Point defects in crystals that contain niobium: density of states near the Fermi level and defect formation energy

The table below lists the density of states near the Fermi level and defect formation energy of 18 point defects in crystals that contain niobium, all calculated with PBE in GPAW 26.7.0.

```
crystal     crystal structure                                                             defect  DOS within 0.4 eV of the Fermi level (states/eV per atom)  defect formation energy (eV)
Hf5Nb3N8                 P2/m                         Nb vacancy (site 1 of 2), cell of 31 atoms                                                      0.269                         0.555
Ta2NbC3                  Immm                                       Ta vacancy, cell of 29 atoms                                                      0.273                         3.956
NbAl10Mo                  R-3        Mo-on-Al antisite (next to 9 Al and 3 Nb), cell of 48 atoms                                                      0.278                         0.264
Ta3NbSi4C8               P3m1                          C vacancy (site 1 of 8), cell of 47 atoms                                                      0.282                         1.083
TaNbAl6                  C2/m  Ta-on-Al antisite (next to 8 Al, 1 Nb and 3 Ta), cell of 24 atoms                                                      0.315                         1.644
TaNbWP3                  P3m1                                Nb-on-Ta antisite, cell of 24 atoms                                                      0.347                        -0.223
NbC                 rock salt                                       Nb vacancy, cell of 31 atoms                                                      0.353                         4.799
ZrTiNbN3                 Imm2                                       Zr vacancy, cell of 29 atoms                                                      0.377                         2.456
TaNbC                    P3m1                                Nb-on-Ta antisite, cell of 27 atoms                                                      0.382                         0.134
TiNbGe4                  Amm2                                       Nb vacancy, cell of 29 atoms                                                      0.404                         0.672
ScNbInC                P6_3mc                                       Nb vacancy, cell of 31 atoms                                                      0.563                         4.769
NbCrC2                   R-3m                                        C vacancy, cell of 27 atoms                                                      0.572                        -0.595
Nb5Si3               P6_3/mcm                        Nb vacancy (15-fold site), cell of 31 atoms                                                      0.640                         2.929
Ti3NbSi4                 Pmmm                                       Nb vacancy, cell of 31 atoms                                                      0.649                         1.548
NbW2                   I4/mmm                                       Nb vacancy, cell of 26 atoms                                                      0.655                         4.727
Nb3Ge                   Pm-3n                                Nb-on-Ge antisite, cell of 32 atoms                                                      0.936                         0.987
Nb6SnPb                  Pm-3                                Nb-on-Sn antisite, cell of 32 atoms                                                      0.988                         0.204
Nb3Pb                   Pm-3n                                Nb-on-Pb antisite, cell of 32 atoms                                                      1.009                        -0.986
```

The Nb vacancy in NbC comes out with the highest defect formation energy in the table, 4.799 eV, while the Nb-on-Pb antisite in Nb3Pb has the lowest, -0.986 eV. The density of states near the Fermi level and the defect formation energy do not seem to be connected in any clear way here. The density of states near the Fermi level is almost the same for the Nb vacancy in Ti3NbSi4 (0.649 states/eV per atom) and the Nb vacancy in NbW2 (0.655 states/eV per atom), while the defect formation energy differs clearly: 1.548 eV against 4.727 eV. The defects are neutral, and their energies refer to atoms exchanged with the pure elements.